Distance to the site's neighbours and change in volume per atom across magnesium-doped crystals that contain nitrogen

For 7 magnesium-doped crystals that contain nitrogen, we calculated the distance to the site's neighbours and change in volume per atom. The calculations used PET-OMat-S+D3(BJ) and were carried out in UPET 0.3.1.

| crystal | crystal structure | defect | mean distance to neighbours (Å) | change in volume (%) |
|---|---|---|---|---|
| YAlN2 | R-3m | Mg-doped, cell of 28 atoms | 2.2792 | −2.294 |
| ScAlN2 | Cm | Mg-doped, cell of 24 atoms | 2.0616 | −0.798 |
| ScAl2GaN4 | Pm | Mg-doped, +3% biaxial strain in the (010) plane, cell of 32 atoms | 2.0786 | −0.335 |
| Si3N4 | P31c | Mg-doped, cell of 28 atoms | 1.9698 | 3.163 |
| AlN | P6_3/mmc | Mg-doped, cell of 32 atoms | 2.0582 | 1.379 |
| GaAl3N4 | Pm-3m | Mg-doped, cell of 32 atoms | 2.0866 | 1.219 |
| ZnGeN2 | R-3m | Mg-doped, cell of 28 atoms | 2.2108 | −0.213 |

The change in volume per atom is largest for Mg-doped Si3N4 (3.163 %) and smallest for Mg-doped YAlN2 (−2.294 %). Crystals with a larger change in volume per atom tend to have a smaller distance to the site's neighbours. Compare Mg-doped GaAl3N4 with Mg-doped ScAlN2. The change in volume per atom is 1.219 % for Mg-doped GaAl3N4 and −0.798 % for Mg-doped ScAlN2. The distance to the site's neighbours is 2.0866 Å for Mg-doped GaAl3N4 and 2.0616 Å for Mg-doped ScAlN2. So Mg-doped GaAl3N4 has the larger change in volume per atom but the larger distance to the site's neighbours.